Below you'll find surface energy and mean nearest-neighbour distance for 7 films with (001) faces that contain cobalt. These are calculated values. I used LAMMPS with MEAM.

<table>
<tr><th>crystal</th><th>crystal structure</th><th>film</th><th>surface energy (J/m²)</th><th>mean nearest-neighbour distance (Å)</th></tr>
<tr><td>Fe4Co(001)</td><td>I4/mmm</td><td>14.3 Å</td><td>2.5</td><td>2.468</td></tr>
<tr><td>Co(001)</td><td>fcc</td><td>14.1 Å</td><td>2.3</td><td>2.455</td></tr>
<tr><td>Co3Pd2(001)</td><td>C2/m</td><td>12.3 Å</td><td>2.2</td><td>2.542</td></tr>
<tr><td>CoPt(001)</td><td>Pmma</td><td>9.1 Å</td><td>2.1</td><td>2.564</td></tr>
<tr><td>CoCu2(001)</td><td>I4/mmm</td><td>16.8 Å</td><td>1.4</td><td>2.515</td></tr>
<tr><td>CoCu5(001)</td><td>P2/m</td><td>6.2 Å</td><td>1.2</td><td>2.515</td></tr>
<tr><td>Al6Co(001)</td><td>Immm</td><td>9.8 Å</td><td>1.0</td><td>2.655</td></tr>
</table>

- If you sort by mean nearest-neighbour distance, the surface energy mostly drops as you go. A larger mean nearest-neighbour distance tends to mean a lower surface energy.
- The trend breaks for CoPt(001) and CoCu5(001). Their mean nearest-neighbour distances are 2.564 Å and 2.515 Å, their surface energies 2.1 J/m² and 1.2 J/m². So CoPt(001) has the larger mean nearest-neighbour distance but a higher surface energy.
- For surface energy, Fe4Co(001) is at the top with 2.5 J/m². Al6Co(001) is at the bottom with 1.0 J/m².